### Summary of computed ionisation energy and electron affinity for films that contain silicon

We calculated the ionisation energy and electron affinity of 11 films that contain silicon with r2SCAN as implemented in VASP 6.6.1, and the values are collected in the table. These calculations were performed on structures previously relaxed with PBEsol.

```
crystal          crystal structure                              film  ionisation energy (eV)  electron affinity (eV)
MoSi3C4(11-20)                P3m1                             6.2 Å                    4.69                   4.499
SiC3(11-20)                    R3m                             8.5 Å                    5.02                   4.976
SiGe(100)                     Pmma                   9.8 Å, H-capped                    4.68                   3.363
IrSi(001)                    P2_13                             4.7 Å                    4.85                   4.735
NaAlSi(100)                 P4/nmm                             4.1 Å                    3.26                   2.662
SnGeSiC(11-20)                P3m1                             3.7 Å                    4.96                   4.063
Si3N4(0001)                 P6_3/m                             5.8 Å                    6.43                   3.642
La2Si3N4O3(100)            P-42_1m                             3.9 Å                    4.66                   1.490
Si5C3(010)                      Cm                             6.4 Å                    4.91                   4.870
Li2CdSiO4(100)                C2/m                             4.8 Å                    3.45                   0.693
Si2Ge2H(010)                     –  13 Å, H-capped, H at the surface                    4.53                   3.830
```

The highest ionisation energy in the set belonged to Si3N4(0001), at 6.43 eV, while NaAlSi(100) had the lowest ionisation energy, at 3.26 eV. A tendency was seen for the electron affinity to be larger in crystals with a higher ionisation energy. An exception was Si3N4(0001), whose ionisation energy of 6.43 eV exceeded the 4.85 eV of IrSi(001), while its electron affinity of 3.642 eV was smaller than the 4.735 eV of IrSi(001). SiGe(100) and Si2Ge2H(010) also ran counter to the tendency, in that SiGe(100) had a higher ionisation energy than Si2Ge2H(010) (4.68 eV and 4.53 eV, respectively) but an electron affinity that was smaller (3.363 eV compared with 3.830 eV). For MoSi3C4(11-20) and La2Si3N4O3(100), the ionisation energy was almost equal, 4.69 eV versus 4.66 eV, while the electron affinity was 4.499 eV for MoSi3C4(11-20) and 1.490 eV for La2Si3N4O3(100).